# Density of states near the Fermi level, degree of spin polarisation near the Fermi level and formation energy, calculated for crystals of space group I4/mmm

The table lists the density of states near the Fermi level, degree of spin polarisation near the Fermi level and formation energy of 11 crystals of space group I4/mmm, calculated with PBEsol in Quantum ESPRESSO.

| crystal | DOS within 0.2 eV of the Fermi level (states/eV per atom) | degree of spin polarisation (%) | formation energy (eV/atom) |
|---|---|---|---|
| CoAg2 | 1.0 | 76 | 0.356 |
| FeNi2 | 0.8 | 56 | -0.051 |
| ZrRu2N3 | 0.6 | 1 | -0.271 |
| Al3Co4 | 1.0 | 58 | -0.212 |
| Al3Fe4 | 0.7 | 22 | -0.215 |
| HfCr2N3 | 0.5 | 40 | -0.982 |
| Nb3V2N5 | 0.7 | 17 | -1.169 |
| MnAgGe | 0.4 | 2 | 0.177 |
| Co4Ni3 | 1.1 | 73 | 0.000 |
| Mn3Ga | 0.8 | 50 | -0.098 |
| LiReBiSb | 0.7 | 5 | 0.298 |

As a tendency, a higher degree of spin polarisation near the Fermi level goes with a higher density of states near the Fermi level. For HfCr2N3 and LiReBiSb the order is different: HfCr2N3 has the higher degree of spin polarisation near the Fermi level (40 % versus 5 %), while its density of states near the Fermi level (0.5 states/eV per atom) is lower than that of LiReBiSb (0.7 states/eV per atom). Crystals that contain cobalt (3 in the table) average 69 % in degree of spin polarisation near the Fermi level, and the rest 24 %.